### Point defects in crystals that contain zinc, calculated maximum gap near the Fermi level and defect formation energy

Below are maximum gap near the Fermi level and defect formation energy of 8 point defects in crystals that contain zinc. All values were calculated in VASP with PBEsol.

```
crystal    crystal structure                                                                                       defect  max. gap near the Fermi level (eV)  defect formation energy (eV)
CdZnS2                  P3m1                                                            Zn interstitial, cell of 37 atoms                                0.81                         2.191
MgZn2CdO4                 Pm                                                             O interstitial, cell of 33 atoms                                0.83                         1.218
ZnSe                wurtzite                                                                 Zn vacancy, cell of 35 atoms                                1.35                         1.793
ZnCd6S7                   Cm                                                    S vacancy (site 6 of 7), cell of 27 atoms                                1.71                         2.665
Zn2SeS                  P3m1  Zn vacancy (next to 3 S and 1 Se), +3% biaxial strain in the (0001) plane, cell of 35 atoms                                1.58                         3.591
Zn2TeSe                 P3m1                    Se interstitial, +3% biaxial strain in the (0001) plane, cell of 37 atoms                                0.55                         1.272
Zn4Te3S                P-43m                                                             S interstitial, cell of 33 atoms                                1.25                         0.939
Mg3Zn2O5                C2/m                                          O vacancy (next to 2 Mg and 4 Zn), cell of 29 atoms                                1.98                         4.949
```

The defect formation energy is highest for the O vacancy in Mg3Zn2O5 (4.949 eV) and lowest for the S interstitial in Zn4Te3S (0.939 eV). In most cases a crystal with a higher defect formation energy also has a larger maximum gap near the Fermi level. The trend does not hold for the Zn interstitial in CdZnS2 and the S interstitial in Zn4Te3S. The Zn interstitial in CdZnS2 has the higher defect formation energy, 2.191 eV against 0.939 eV, but its maximum gap near the Fermi level is smaller, 0.81 eV against 1.25 eV. Only neutral defects are considered, and atoms are exchanged with the pure elements.